The table below lists the maximum gap near the Fermi level and maximum atomic spin moment of 11 cadmium-doped crystals, all calculated with r2SCAN+rVV10 in the unnamed plane-wave code. The geometries were taken from an earlier relaxation with r2SCAN.

| crystal | crystal structure | defect | max. gap near the Fermi level (eV) | max. spin moment of an atom (μB) |
|---|---|---|---|---|
| AlGa2In3N6 | Cm | Cd-doped, cell of 36 atoms | 0.758 | 0.185 |
| CrFeO3 | R-3 | Cd-doped, cell of 40 atoms | 0.780 | 3.778 |
| Ga2Se3 | Cc | Cd-doped, cell of 50 atoms | 1.431 | 0.251 |
| Ga4GeO8 | C2/m | Cd-doped, cell of 26 atoms | 2.150 | 0.234 |
| ZnAlInO4 | Imma | Cd-doped, cell of 28 atoms | 2.185 | 0.162 |
| MgGaInO4 | R3m | Cd-doped, cell of 28 atoms | 2.210 | 0.171 |
| Al2GaN3 | P3m1 | Cd-doped, cell of 48 atoms | 2.668 | 0.225 |
| BaAl2O4 | P6_322 | Cd-doped, cell of 42 atoms | 3.716 | 0.175 |
| Sc2AlInO6 | R3 | Cd-doped, cell of 40 atoms | 3.764 | 0.129 |
| Lu3GaO6 | R-3 | Cd-doped, cell of 40 atoms | 3.880 | 0.101 |
| Sc3GaO6 | R-3 | Cd-doped, cell of 40 atoms | 4.443 | 0.106 |

- The maximum atomic spin moment ranges from 0.101 μB for Cd-doped Lu3GaO6 to 3.778 μB for Cd-doped CrFeO3.
- In these crystals, a larger maximum atomic spin moment generally goes along with a smaller maximum gap near the Fermi level.
- Comparing Cd-doped Ga2Se3 with Cd-doped AlGa2In3N6 shows a departure from the tendency: Cd-doped Ga2Se3 has the larger maximum atomic spin moment (0.251 μB versus 0.185 μB) but the larger maximum gap near the Fermi level (1.431 eV versus 0.758 eV).
- Cd-doped Al2GaN3 and Cd-doped ZnAlInO4 also go against the tendency. Although the maximum atomic spin moment of Cd-doped Al2GaN3 is larger (0.225 μB compared with 0.162 μB for Cd-doped ZnAlInO4), its maximum gap near the Fermi level of 2.668 eV is larger than the 2.185 eV found for Cd-doped ZnAlInO4.